**Crystals of space group Imm2 that contain selenium: calculated bulk modulus and shear modulus**

Using LAMMPS with Stillinger-Weber, bulk modulus and shear modulus were calculated for 11 crystals of space group Imm2 that contain selenium. The table gives the results. Mean atomic mass follows from the chemical formula alone and is given for comparison.

| crystal | mean atomic mass (u) | bulk modulus (GPa) | shear modulus (GPa) |
|---|---|---|---|
| Hg5Te4Se | 159.23 | 43.77 | 15 |
| Hg7Se6S | 136.43 | 53.69 | 19 |
| Cd5Hg2Te6Se | 129.13 | 43.81 | 19 |
| Cd2HgTe2Se | 126.60 | 45.53 | 20 |
| Hg5SeS4 | 121.02 | 64.83 | 23 |
| Cd4HgTe3Se2 | 119.10 | 46.44 | 22 |
| Cd5Te4Se | 115.14 | 44.44 | 22 |
| Zn2HgTe2Se | 110.92 | 54.10 | 20 |
| Zn5Te4Se | 91.63 | 61.35 | 25 |
| Zn4HgTeSe4 | 90.56 | 67.09 | 27 |
| Zn7Se6S | 68.82 | 68.82 | 29 |

Crystals with a higher bulk modulus mostly have a higher shear modulus as well, though not in every case. Not every pair fits. Hg7Se6S has 53.69 GPa for the bulk modulus and Cd5Te4Se has 44.44 GPa, but the shear modulus of Hg7Se6S (19 GPa) is lower than that of Cd5Te4Se (22 GPa). Zn2HgTe2Se is a further exception: its bulk modulus of 54.10 GPa is higher than the 46.44 GPa of Cd4HgTe3Se2, yet its shear modulus, 20 GPa, is lower than that of Cd4HgTe3Se2 (22 GPa). Of all entries, Zn7Se6S has the highest bulk modulus (68.82 GPa) and Hg5Te4Se the lowest (43.77 GPa). Down one group of the periodic table the bulk modulus goes down step by step: Zn5Te4Se 61.35 GPa, Cd5Te4Se 44.44 GPa, Hg5Te4Se 43.77 GPa.